Values of band gap, volume per atom and density are given for 7 crystals of space group Immm. They were obtained from revPBE calculations run in SIESTA 5.4.2. The column of mean atomic mass is obtained directly from the composition.

| crystal | band gap (eV) | volume per atom (Å³) | mean atomic mass (u) | density (g/cm³) |
|---|---|---|---|---|
| Mg2ZnO3 | 2.715 | 10.08 | 27.0 | 4.448 |
| Zr2SN2 | 1.635 | 17.49 | 48.5 | 4.606 |
| Ta2Nb3C5 | 0.000 | 11.35 | 70.1 | 10.249 |
| Zr3Ti2N5 | 0.000 | 11.35 | 43.9 | 6.429 |
| TiNb3O8 | 0.000 | 11.84 | 37.9 | 5.315 |
| Zr3Hf2N5 | 0.000 | 12.17 | 70.1 | 9.563 |
| Ta3Mo2C5 | 0.000 | 11.01 | 79.5 | 11.987 |

Crystals with a higher mean atomic mass tend to have a higher density. The trend does not hold for Zr2SN2 relative to Zr3Ti2N5: mean atomic mass 48.5 u against 43.9 u, density 4.606 g/cm³ against 6.429 g/cm³. The crystal with the higher mean atomic mass thus has the lower density. The atoms of Zr2SN2 take up more room than those of Zr3Ti2N5, at 17.49 Å³ against 11.35 Å³ per atom. For this reason Zr2SN2 is the less dense of the two, even though its atoms are heavier. Extremes of density: maximum 11.987 g/cm³ (Ta3Mo2C5), minimum 4.448 g/cm³ (Mg2ZnO3).